Here we look at 9 point defects in crystals that contain nitrogen. Their outward shift of the neighbours, gap between filled and empty levels, defect formation energy and maximum shift of a host atom were calculated with r2SCAN in VASP and are given in the table.

| crystal | crystal structure | defect | mean outward shift of neighbours (Å) | gap between filled and empty levels (eV) | defect formation energy (eV) | max. shift of a host atom (Å) |
|---|---|---|---|---|---|---|
| Si3GeSn2N8 | Pm | Si vacancy (site 2 of 3), cell of 27 atoms | 0.3 | 0.000 | 9.7 | 0.428 |
| YScInN3 | P3m1 | Y vacancy, cell of 23 atoms | 0.1 | 0.000 | 9.0 | 0.154 |
| MgSiN2 | I-42d | Si-on-N antisite, cell of 32 atoms | 0.2 | 0.385 | 8.4 | 0.506 |
| AlIn2N3 | P3m1 | Al vacancy, cell of 23 atoms | 0.4 | 0.537 | 7.9 | 0.387 |
| Sn3N4 | Fd-3m | Sn vacancy (6-fold site), cell of 27 atoms | 0.2 | 0.000 | 7.6 | 0.171 |
| Li14P2N6O3 | P-3 | N vacancy, cell of 24 atoms | 0.0 | 0.555 | 4.7 | 0.182 |
| Sc3InN4 | Pmmm | N vacancy (site 3 of 3), cell of 31 atoms | 0.0 | 0.000 | 3.0 | 0.129 |
| AlIn3N4 | Pm | In-on-Al antisite, cell of 32 atoms | 0.2 | 0.670 | 2.7 | 0.235 |
| SiGe4SnN8 | C2/m | Sn-on-Ge antisite (4-fold site), cell of 28 atoms | 0.1 | 2.032 | 0.7 | 0.133 |

The defect formation energy and the gap between filled and empty levels mostly move in opposite directions here. Not every pair fits. The Al vacancy in AlIn2N3 has a defect formation energy of 7.9 eV and the N vacancy in Sc3InN4 one of 3.0 eV, so the defect formation energy of the Al vacancy in AlIn2N3 is higher, but the gap between filled and empty levels of the Al vacancy in AlIn2N3 is larger: 0.537 eV, compared with 0.000 eV for the N vacancy in Sc3InN4. We treat the defects as neutral and take their energies relative to the pure elements, with which the atoms are exchanged.